**Minimum direct gaps of crystals of space group I4/mmm that contain oxygen**

The table below lists the minimum direct gaps of 9 crystals of space group I4/mmm that contain oxygen, calculated with HSE06 in VASP. Structural relaxation was done separately, with PBEsol, prior to the calculations reported here. Mean atomic masses are listed for reference. They follow from the formulas rather than from the calculations.

| crystal | mean atomic mass (u) | minimum direct gap (eV) |
|---|---|---|
| Sr2Mg3As2O2 | 48 | 2.0 |
| Ca4As2O | 47 | 2.2 |
| KCuO | 40 | 3.0 |
| Y2TeO2 | 67 | 3.1 |
| Li3TaO4 | 33 | 3.1 |
| Sr3Ti2O7 | 39 | 3.6 |
| BaO2 | 56 | 3.9 |
| MgZn2O3 | 34 | 4.4 |
| Ba2HfO4 | 74 | 5.2 |

The minimum direct gap and the mean atomic mass show no clear relation in this table. Of the crystals in the table, Ba2HfO4 has the largest minimum direct gap, at 5.2 eV, and Sr2Mg3As2O2 has the smallest, at 2.0 eV.